For 15 cadmium vacancies, the table gives maximum shift of a host atom and outward shift of the neighbours. Everything in it was computed with PBEsol in GPAW.

\begin{tabular}{lrrrr}
\hline
crystal & crystal structure & defect & max. shift of a host atom (Å) & mean outward shift of neighbours (Å) \\
\hline
CdS & zinc blende & Cd vacancy, cell of 31 atoms & 0.1 & -0.14 \\
Zn3CdS4 & P3m1 & Cd vacancy, cell of 31 atoms & 0.2 & -0.21 \\
CdSe & zinc blende & Cd vacancy, cell of 31 atoms & 0.2 & -0.23 \\
Al2CdSe4 & spinel & Cd vacancy, cell of 27 atoms & 0.1 & -0.07 \\
Cd5HgS6 & Cm & Cd vacancy (site 1 of 5), cell of 23 atoms & 0.1 & -0.11 \\
In2CdO4 & spinel & Cd vacancy, cell of 27 atoms & 0.1 & 0.11 \\
Zn2Cd4Se5S & P3m1 & Cd vacancy (site 3 of 4), cell of 35 atoms & 0.3 & -0.26 \\
ZnCdTe2 & P-4m2 & Cd vacancy, cell of 31 atoms & 0.3 & -0.29 \\
ZnCdSe2 & P-4m2 & Cd vacancy, cell of 31 atoms & 0.3 & -0.23 \\
Cd2SeS & R3m & Cd vacancy (next to 1 S and 3 Se), cell of 27 atoms & 0.3 & -0.26 \\
CdPbTeSe & R3m & Cd vacancy, cell of 27 atoms & 0.2 & 0.10 \\
CdZnS2 & P3m1 & Cd vacancy (site 3 of 3), cell of 35 atoms & 0.2 & -0.21 \\
Ga2CdSe4 & I-4 & Cd vacancy, cell of 34 atoms & 0.4 & -0.33 \\
MgCdF4 & Cmmm & Cd vacancy, +1.5\% biaxial strain in the (010) plane, cell of 23 atoms & 0.2 & 0.12 \\
CaCd3O4 & P4/mmm & Cd vacancy (site 2 of 2), cell of 31 atoms & 0.2 & 0.16 \\
\hline
\end{tabular}

Broadly, the crystals with a larger outward shift of the neighbours are the ones with a smaller maximum shift of a host atom, though there are exceptions. The Cd vacancy in MgCdF4 and the Cd vacancy in CdS go against it. The outward shift of the neighbours of the Cd vacancy in MgCdF4 is larger than that of the Cd vacancy in CdS (0.12 Å and -0.14 Å), but the maximum shift of a host atom of the Cd vacancy in MgCdF4 is larger: 0.2 Å compared with 0.1 Å. The Cd vacancy in CaCd3O4 has the largest outward shift of the neighbours in the table (0.16 Å), and the Cd vacancy in Ga2CdSe4 has the smallest outward shift of the neighbours (-0.33 Å). The 5 crystals that contain zinc have a mean outward shift of the neighbours of -0.24 Å. The rest come to -0.07 Å.